This table covers 11 crystals of space group R-3m. Their heat capacity at 300 K and bulk modulus were obtained from calculations with PBEsol in VASP.

```
crystal,isobaric heat capacity at 300 K (J/(K·mol of atoms)),bulk modulus (GPa)
TaMo2B6,16.97,313
Ti2NbB6,15.20,279
CuPt,24.64,230
YSc2InN4,20.36,191
AlCuO2,17.84,182
AlAgO2,18.56,171
NaCoO2,18.87,152
GaInAs2,25.68,76
AgBiTe2,25.71,59
RbYS2,23.89,47
K4CdBi2,25.26,12
```

Of all entries, the highest bulk modulus belongs to TaMo2B6 (313 GPa) and the lowest bulk modulus to K4CdBi2 (12 GPa). In most pairs of crystals, the one whose heat capacity at 300 K is higher has the lower bulk modulus. One departure from the trend concerns CuPt and AlAgO2. The heat capacity at 300 K is 24.64 J/(K·mol of atoms) for CuPt and 18.56 J/(K·mol of atoms) for AlAgO2, while the bulk modulus is 230 GPa and 171 GPa respectively, so the bulk modulus of CuPt is higher.